### Crystals that contain aluminium: band gaps

This table holds calculated band gaps for 12 crystals that contain aluminium. The calculations used optB88-vdW and were run in VASP. Structures were taken from an earlier relaxation with r2SCAN. The mean atomic mass is not a calculated result. It follows from the formula.

```
crystal     structure  mean atomic mass (u)  band gap (eV)
AlN          wurtzite                 20.49           4.40
Sc2AlGaN4        P3m1                 30.33           2.73
ScAl2InO6          Cm                 30.97           2.76
Al2Ga2SnO8       C2/m                 33.85           3.06
Ti4AlAsC2       P-6m2                 39.67           0.00
Al2CoNi          P2_1                 42.90           0.00
AlWO4            C2/m                 45.80           1.13
AlIn2N3          Immm                 49.77           0.97
AlIn3N4            Pm                 53.43           0.41
V6AlSn           Pm-3                 56.42           0.00
Al2Se3           Immm                 58.18           0.39
AlRu        CsCl type                 64.03           0.00
```

A larger band gap tends to go with a lower mean atomic mass. This is a tendency, not a strict rule. An exception: AlIn3N4 has a larger band gap than Ti4AlAsC2 (0.41 eV against 0.00 eV), yet its mean atomic mass of 53.43 u is higher than the 39.67 u of Ti4AlAsC2. Al2Se3 is another exception. It has the larger band gap (0.39 eV against 0.00 eV for Al2CoNi), but its mean atomic mass is higher: 58.18 u against 42.90 u. Splitting the table, the 3 crystals that contain oxygen average 2.32 eV in band gap. The others average 0.99 eV.